### Defect formation energy and maximum gap near the Fermi level of point defects in crystals that contain gallium

I calculated the defect formation energy and maximum gap near the Fermi level of 19 point defects in crystals that contain gallium with PBEsol, running VASP, and set out the values in the table below.

| crystal | crystal structure | defect | defect formation energy (eV) | max. gap near the Fermi level (eV) |
|---|---|---|---|---|
| GaInSe2 | – | Se vacancy (next to 3 In), sheet, cell of 35 atoms | 2.02 | 0.9 |
| AlGaTe2 | – | Ga-on-Te antisite (next to 3 Ga), sheet, cell of 36 atoms | 2.10 | 0.8 |
| GaN | wurtzite | N vacancy, +2% biaxial strain in the (0001) plane, cell of 35 atoms | 2.71 | 2.0 |
| Ga2SeS2 | Cc | Ga interstitial, cell of 31 atoms | 1.79 | 1.0 |
| Al2GaInN4 | P-42m | Al-on-In antisite, cell of 32 atoms | -3.17 | 2.0 |
| AlGa5Se3S3 | – | Se-on-Ga antisite (next to 1 Al, 2 S and 1 Se), sheet, cell of 36 atoms | 1.99 | 1.5 |
| Ga2In3As2P3 | R3m | As vacancy (next to 1 Ga and 3 In), cell of 29 atoms | 1.89 | 0.3 |
| Ga5InN6 | P3m1 | N vacancy (site 1 of 6), cell of 35 atoms | 3.14 | 0.9 |
| AlGaIn2O6 | P-6m2 | Ga interstitial, cell of 31 atoms | 4.60 | 1.0 |
| CrGaO3 | R32 | F interstitial, cell of 41 atoms | 0.32 | 0.8 |
| AlGaSbP | Cm | P-on-Sb antisite, −1.5% biaxial strain in the (10-10) plane, cell of 36 atoms | -0.95 | 0.3 |
| Ga2AsP | R3m | Ga-on-P antisite (site 2 of 2), cell of 32 atoms | 2.12 | 0.4 |
| GaInO3 | R3c | In-on-Ga antisite, cell of 40 atoms | 1.02 | 1.7 |
| AlGa3O6 | Cm | Ga-on-Al antisite, cell of 40 atoms | 2.92 | 2.6 |
| Sc2GaInO6 | P-3m1 | Cu interstitial, cell of 31 atoms | 1.69 | 0.8 |
| GaAlP2 | R3m | P vacancy (next to 1 Al and 3 Ga), cell of 31 atoms | 3.28 | 0.2 |
| AlGaO3 | R3 | O interstitial, cell of 41 atoms | 2.14 | 3.5 |
| Sc2Ga2SiO8 | C2/m | Ga-on-Sc antisite, cell of 39 atoms | 3.78 | 3.2 |
| Ga6Te2Se3S | – | Te-on-Se antisite (site 1 of 2), sheet, cell of 36 atoms | 0.50 | 2.0 |

No crystal in the table exceeds the O interstitial in AlGaO3 in maximum gap near the Fermi level (3.5 eV), and none falls below the P vacancy in GaAlP2 (0.2 eV). I can see no clear relation between defect formation energy and maximum gap near the Fermi level in this table. I treat all defects as neutral, and I give their energies for atoms exchanged with the pure elements.